# Computed maximum zone-centre phonon frequency without LO shift and heat capacity at 300 K, crystals of space group P2_13

The table below lists the maximum zone-centre phonon frequency without LO shift and heat capacity at 300 K of 12 crystals of space group P2_13, which I calculated with PET-OMAD-S in UPET.

```
crystal  max. phonon at Γ, no LO shift (cm⁻¹)  isobaric heat capacity at 300 K (J/(K·mol of atoms))
GaRh                                      252                                                 24.23
SnSO                                      521                                                 21.44
PdSbS                                     281                                                 23.75
GaPt                                      223                                                 24.72
NiAsSe                                    245                                                 23.83
IrSbTe                                    199                                                 24.04
PdSi                                      293                                                 24.06
CoSbS                                     345                                                 22.63
OsSi                                      467                                                 21.85
IrSbSe                                    233                                                 23.71
CoSi                                      435                                                 21.50
PdAsSe                                    222                                                 23.94
```

On the whole, the heat capacity at 300 K is lower where the maximum zone-centre phonon frequency without LO shift is higher. PdSi and IrSbSe go against this. PdSi has the higher maximum zone-centre phonon frequency without LO shift of the two, 293 cm⁻¹ compared with 233 cm⁻¹, but its heat capacity at 300 K, 24.06 J/(K·mol of atoms), is higher than the 23.71 J/(K·mol of atoms) of IrSbSe. I get the highest maximum zone-centre phonon frequency without LO shift for SnSO, at 521 cm⁻¹, and the lowest maximum zone-centre phonon frequency without LO shift for IrSbTe, at 199 cm⁻¹. Among the entries, 3 crystals contain silicon. Their mean maximum zone-centre phonon frequency without LO shift is 398 cm⁻¹, while the others average 280 cm⁻¹.